For 7 crystals of space group Immm, we calculated the density of states near the Fermi level and net spin moment per atom with r2SCAN, using VASP, and gathered the results in the table. For the geometry, an earlier relaxation with PBE was used.

```
crystal	DOS within 0.2 eV of the Fermi level (states/eV per atom)	net moment per atom (μB)
Sr2MnO3	0.100	0.59
Fe2MoB4	0.422	0.31
Hf2TiSe6	0.540	0.07
Fe3Ni2	0.690	1.96
Co3Cu2	0.873	1.10
Mn2Fe3	0.907	2.86
Co3Ir2	1.088	1.24
```

Crystals with a higher density of states near the Fermi level tend to have a larger net spin moment per atom as well, though not in every case. Compare Hf2TiSe6 with Sr2MnO3. Hf2TiSe6 has a higher density of states near the Fermi level, 0.540 states/eV per atom against 0.100 states/eV per atom, and still its net spin moment per atom, at 0.07 μB, is smaller than that of Sr2MnO3, at 0.59 μB. Of all the crystals here, Co3Ir2 has the highest density of states near the Fermi level (1.088 states/eV per atom) and Sr2MnO3 the lowest (0.100 states/eV per atom).